### Density of states near the Fermi level and Fermi velocity of crystals that contain copper

For 16 crystals that contain copper, the density of states near the Fermi level and Fermi velocity were calculated with WC in FLEUR MaX-R8.1 and are given in the table. Prior to these calculations, the structures had been relaxed with PBE. Values of the mean atomic mass derive from the formula rather than from the calculations.

| crystal | DOS within 0.2 eV of the Fermi level (states/eV per atom) | mean atomic mass (u) | mean Fermi velocity (×10⁵ m/s) |
|---|---|---|---|
| TiCu (R-3m) | 1.23 | 56 | 3.3 |
| TiCu (WC type) | 1.19 | 56 | 2.7 |
| CoCuSnBi (P3m1) | 0.69 | 113 | 4.5 |
| Ni2CuSb (Heusler) | 0.54 | 76 | 5.8 |
| CuAuSnBi (P3m1) | 0.45 | 147 | 7.7 |
| In2CuSn (P4/mmm) | 0.44 | 103 | 8.0 |
| AlCuAgPt (Pmmm) | 0.38 | 98 | 6.9 |
| InCuO2 (P4mm) | 0.35 | 53 | 5.0 |
| CuAuSn2 (P-3m1) | 0.35 | 124 | 10.8 |
| NiCuAgBi (F-43m) | 0.34 | 110 | 6.0 |
| Al3Cu (I4/mmm) | 0.34 | 36 | 12.8 |
| InCu3 (Cu3Au type) | 0.30 | 76 | 11.5 |
| Al2Cu (antifluorite) | 0.28 | 39 | 11.4 |
| Al2CuPt (Cm) | 0.26 | 78 | 7.8 |
| Zn2CuAg (P4/mmm) | 0.26 | 76 | 11.9 |
| Al2NiCu (P4/mmm) | 0.24 | 44 | 8.8 |

Among the crystals listed, the density of states near the Fermi level is highest for TiCu (R-3m) at 1.23 states/eV per atom and lowest for Al2NiCu at 0.24 states/eV per atom. Where the density of states near the Fermi level is higher, the Fermi velocity is usually lower. This does not hold for Al3Cu and Al2NiCu. The density of states near the Fermi level of Al3Cu is higher, 0.34 states/eV per atom against 0.24 states/eV per atom, while its Fermi velocity is higher, 12.8 ×10⁵ m/s against 8.8 ×10⁵ m/s. A further exception is found for In2CuSn and NiCuAgBi: the density of states near the Fermi level of In2CuSn is higher (0.44 states/eV per atom against 0.34 states/eV per atom), yet its Fermi velocity is higher than that of NiCuAgBi (8.0 ×10⁵ m/s against 6.0 ×10⁵ m/s).